**Density of states near the Fermi level and maximum atomic spin moment of point defects in crystals that contain cobalt**

We calculated the density of states near the Fermi level and maximum atomic spin moment of 14 point defects in crystals that contain cobalt with PBEsol, using GPAW. The table collects the results.

```json
[
  {"crystal": "Fe3Co2Ni7", "crystal structure": "Pmmm", "defect": "14.3% Au", "DOS within 0.4 eV of the Fermi level (states/eV per atom)": 0.893, "max. spin moment of an atom (μB)": 2.8},
  {"crystal": "FeCo", "crystal structure": "CsCl type", "defect": "Fe-on-Co antisite, cell of 32 atoms", "DOS within 0.4 eV of the Fermi level (states/eV per atom)": 0.696, "max. spin moment of an atom (μB)": 2.7},
  {"crystal": "FeCo2Ge", "crystal structure": "Heusler", "defect": "Al-doped, cell of 32 atoms", "DOS within 0.4 eV of the Fermi level (states/eV per atom)": 1.082, "max. spin moment of an atom (μB)": 2.7},
  {"crystal": "CsCoCl3", "crystal structure": "P6_3/mmc", "defect": "25% Cu", "DOS within 0.4 eV of the Fermi level (states/eV per atom)": 0.651, "max. spin moment of an atom (μB)": 2.5},
  {"crystal": "CoNi", "crystal structure": "WC type", "defect": "Au-doped, cell of 36 atoms", "DOS within 0.4 eV of the Fermi level (states/eV per atom)": 1.125, "max. spin moment of an atom (μB)": 1.7},
  {"crystal": "Co3Cu2", "crystal structure": "P-3m1", "defect": "5.56% Ru", "DOS within 0.4 eV of the Fermi level (states/eV per atom)": 0.826, "max. spin moment of an atom (μB)": 1.7},
  {"crystal": "Co", "crystal structure": "fcc", "defect": "Ca-doped, cell of 27 atoms", "DOS within 0.4 eV of the Fermi level (states/eV per atom)": 1.097, "max. spin moment of an atom (μB)": 1.6},
  {"crystal": "CoCu2", "crystal structure": "fluorite", "defect": "25% Ru", "DOS within 0.4 eV of the Fermi level (states/eV per atom)": 1.237, "max. spin moment of an atom (μB)": 1.4},
  {"crystal": "CoRuSi", "crystal structure": "P-62m", "defect": "Sb-doped, cell of 27 atoms", "DOS within 0.4 eV of the Fermi level (states/eV per atom)": 1.097, "max. spin moment of an atom (μB)": 1.3},
  {"crystal": "TiAlCo2", "crystal structure": "P4/mmm", "defect": "Co-on-Ti antisite, cell of 32 atoms", "DOS within 0.4 eV of the Fermi level (states/eV per atom)": 0.762, "max. spin moment of an atom (μB)": 1.2},
  {"crystal": "HfCo2Si2", "crystal structure": "I4/mmm", "defect": "Co-on-Hf antisite, cell of 25 atoms", "DOS within 0.4 eV of the Fermi level (states/eV per atom)": 0.589, "max. spin moment of an atom (μB)": 0.6},
  {"crystal": "LaCo2P2", "crystal structure": "I4/mmm", "defect": "25% Ni", "DOS within 0.4 eV of the Fermi level (states/eV per atom)": 0.798, "max. spin moment of an atom (μB)": 0.6},
  {"crystal": "Zn11Co2", "crystal structure": "I-43m", "defect": "Zn vacancy (site 2 of 3), cell of 25 atoms", "DOS within 0.4 eV of the Fermi level (states/eV per atom)": 0.485, "max. spin moment of an atom (μB)": 0.4},
  {"crystal": "NbCoSb", "crystal structure": "half-Heusler", "defect": "As-doped, cell of 24 atoms", "DOS within 0.4 eV of the Fermi level (states/eV per atom)": 1.006, "max. spin moment of an atom (μB)": 0.1}
]
```

In this table the density of states near the Fermi level and the maximum atomic spin moment show no clear relation. The density of states near the Fermi level ranges from 0.485 states/eV per atom for the Zn vacancy in Zn11Co2 up to 1.237 states/eV per atom for CoCu2 with 25% Ru.